### Calculated density and volume per atom: crystals of space group P4/mmm

The table lists density and volume per atom for 9 crystals of space group P4/mmm. All values were calculated with PBE in the unnamed code.

```json
[
  {"crystal": "Rb3Ti3I", "density (g/cm³)": 2.13, "volume per atom (Å³)": 58.6},
  {"crystal": "In5Sb", "density (g/cm³)": 6.92, "volume per atom (Å³)": 27.8},
  {"crystal": "InBS3", "density (g/cm³)": 2.87, "volume per atom (Å³)": 25.6},
  {"crystal": "TaW2Ge3", "density (g/cm³)": 9.53, "volume per atom (Å³)": 22.2},
  {"crystal": "ScBSbP3", "density (g/cm³)": 3.38, "volume per atom (Å³)": 22.1},
  {"crystal": "Mg3CdSe4", "density (g/cm³)": 4.80, "volume per atom (Å³)": 21.7},
  {"crystal": "KTiNi4", "density (g/cm³)": 4.99, "volume per atom (Å³)": 17.9},
  {"crystal": "Hf3H", "density (g/cm³)": 12.74, "volume per atom (Å³)": 17.5},
  {"crystal": "TiPt5", "density (g/cm³)": 17.21, "volume per atom (Å³)": 16.5}
]
```

The volume per atom and the density tend to move in opposite directions in this table. Compare In5Sb with ScBSbP3. The volume per atom of In5Sb is larger: 27.8 Å³ against 22.1 Å³. The density of In5Sb is higher: 6.92 g/cm³ against 3.38 g/cm³. Density is mean atomic mass over volume per atom. For In5Sb the volume per atom is larger than for ScBSbP3. Its mean atomic mass is also larger, 115.98 u against 45.07 u. The heavier atoms make In5Sb the denser of the two. Another departure from the tendency involves TaW2Ge3 and Mg3CdSe4. Of the two, TaW2Ge3 has the larger volume per atom (22.2 Å³ versus 21.7 Å³). Its density is higher, however, with 9.53 g/cm³ versus 4.80 g/cm³ for Mg3CdSe4. The atoms of TaW2Ge3 weigh 127.75 u on average. Those of Mg3CdSe4 weigh 62.65 u. This is why TaW2Ge3 is denser, even with more room per atom. Density is the mean atomic mass divided by the volume per atom. At 17.21 g/cm³, TiPt5 has the highest density in the table. At the other end stands Rb3Ti3I, with 2.13 g/cm³. The crystals TaW2Ge3 and ScBSbP3 have nearly the same volume per atom, 22.2 Å³ and 22.1 Å³. Their density differs clearly, with 9.53 g/cm³ for TaW2Ge3 and 3.38 g/cm³ for ScBSbP3. PBE usually gives volumes slightly larger than measured. Densities therefore come out slightly too low.